With BLYP in SIESTA 5.4.2, the density of states near the Fermi level and work function were calculated for 7 films that contain zirconium. The results are listed in the table. Relaxation of the structures was done beforehand, with PBEsol.

| crystal | crystal structure | film | DOS within 0.2 eV of the Fermi level (states/eV per atom) | work function (eV) |
|---|---|---|---|---|
| ZrSi(001) | Pnma | 5.3 Å | 1.022 | 3.26 |
| ZrTiSi2(010) | P2_1/m | 3.7 Å | 0.739 | 3.38 |
| ZrTiN2(110) | P4/mmm | 8.8 Å | 0.460 | 1.84 |
| ZrAl3(100) | I4/mmm | 10.0 Å | 0.418 | 3.55 |
| ZrTi4N5(100) | C2/m | 13.1 Å | 0.377 | 3.22 |
| ZrTaC2(010) | C2/m | 8.0 Å | 0.360 | 2.94 |
| ZrP2(010) | Pnma | 5.2 Å | 0.242 | 3.58 |

No clear tendency links the density of states near the Fermi level to the work function in these data. The work function ranges from 1.84 eV for ZrTiN2(110) to 3.58 eV for ZrP2(010).